Elastic constant C12 and longitudinal speed of sound across a set of crystals of the CsCl type

Here are the elastic constant C12 and longitudinal speed of sound I got for 9 crystals of the CsCl type. All values were calculated in UPET with PET-OMat-S.

| crystal | C12 (GPa) | longitudinal speed of sound (km/s) |
|---|---|---|
| CaCd | 24.02 | 3.37 |
| YZn | 38.56 | 4.20 |
| LaIn | 44.19 | 3.13 |
| TiCo | 108.40 | 5.85 |
| TiNi | 141.83 | 5.50 |
| GaCo | 154.11 | 5.28 |
| NbCo | 156.07 | 5.27 |
| MoSi | 168.13 | 6.13 |
| MnRu | 182.01 | 6.14 |

The elastic constant C12 ranged from 24.02 GPa for CaCd up to 182.01 GPa for MnRu. Crystals with a higher longitudinal speed of sound mostly had a higher elastic constant C12 as well. TiCo and NbCo did not fit this. The longitudinal speed of sound of TiCo was higher (5.85 km/s against 5.27 km/s), but its elastic constant C12 was lower, 108.40 GPa against 156.07 GPa.